### Crystals that contain oxygen: calculated Debye temperature and elastic constant C13

For each of 6 crystals that contain oxygen, the Debye temperature and elastic constant C13 were calculated using MACE-MPA-0 as implemented in MACE 0.3.16, and the results are collected in the following table.

```
crystal            elastic Debye temperature (K)  C13 (GPa)
LaRuBi2O6 (R3)                               196       68.7
SrSc2SnO6 (R3)                               500       79.3
Be3HgO4 (I-42m)                              513      119.9
TiVO4 (P-42_1m)                              684      177.5
LaYAl2O6 (P4/mmm)                            687      122.1
GeO2 (P4_2/mnm)                              721      146.4
```

On the whole, the Debye temperature tends to be higher where the elastic constant C13 is higher. The trend does not hold for TiVO4 and LaYAl2O6. The elastic constant C13 is higher for TiVO4 (177.5 GPa) than for LaYAl2O6 (122.1 GPa), but the Debye temperature of TiVO4, 684 K, is lower than the 687 K of LaYAl2O6. The elastic constant C13 ranges from 68.7 GPa for LaRuBi2O6 to 177.5 GPa for TiVO4.